### Computed values: effective hole mass and formation energy of crystals that contain antimony

Below you will find 7 crystals that contain antimony. Their effective hole mass and formation energy were calculated with PBEsol, and ABINIT 10.8.3 was the program used.

| crystal | hole mass (mₑ) | formation energy (eV/atom) |
|---|---|---|
| Li2VSbO6 (R-3) | 1.857 | -1.964 |
| TaNb3Ru4Sb4 (P-43m) | 0.666 | -0.394 |
| Al6SbAs4P (P3m1) | 0.282 | -0.375 |
| B5SbAs4 (R3m) | 0.276 | 0.083 |
| Al5Sb3As2 (I-4m2) | 0.180 | -0.218 |
| InBSbP (R3m) | 0.152 | 0.124 |
| Al4Bi2SbAs (P-4m2) | 0.068 | -0.048 |

A quick scan shows that the formation energy ranges from -1.964 eV/atom for Li2VSbO6 up to 0.124 eV/atom for InBSbP. Next, compare effective hole mass and formation energy. In this table, a larger effective hole mass usually goes along with a lower formation energy.

Exceptions do occur, such as B5SbAs4 compared with Al5Sb3As2. With 0.276 mₑ against 0.180 mₑ, B5SbAs4 has the larger effective hole mass, but its formation energy (0.083 eV/atom) is higher than that of Al5Sb3As2 (-0.218 eV/atom). Splitting the table into two groups helps. Those that contain arsenic, 4 crystals in all, average -0.140 eV/atom in formation energy, compared with -0.745 eV/atom for the rest.